## The formation energy and density of some crystals that contain iodine

We calculated the formation energy and density of 10 crystals that contain iodine with LDA. The calculations were run in SIESTA. The results are in the table.

| crystal | formation energy (eV/atom) | density (g/cm³) |
|---|---|---|
| Ca4SiIBr3 (P-43m) | -1.415 | 2.9 |
| Y2C2IBr (Cm) | -1.250 | 5.3 |
| ScGeSe2I (I-4m2) | -0.901 | 4.6 |
| Mg2PI (P3m1) | -0.745 | 3.0 |
| CuI (wurtzite) | -0.326 | 6.1 |
| Sn2SbI (P-6m2) | -0.319 | 6.2 |
| NbSbI (P3m1) | -0.284 | 7.4 |
| Zn2AsI (R3m) | -0.268 | 5.4 |
| InCuPI (I2_12_12_1) | -0.211 | 5.4 |
| WAsI (P-6m2) | 0.236 | 10.3 |

The density is highest for WAsI, at 10.3 g/cm³. It is lowest for Ca4SiIBr3, at 2.9 g/cm³. Crystals with a higher formation energy mostly have a higher density as well. This is a trend, not a strict rule. The trend does not hold for InCuPI and Sn2SbI. InCuPI has a formation energy of -0.211 eV/atom and Sn2SbI one of -0.319 eV/atom. Still, the density of InCuPI is lower: 5.4 g/cm³ against 6.2 g/cm³. Some of these crystals exist only on paper. The calculations do not show whether all of them can be made.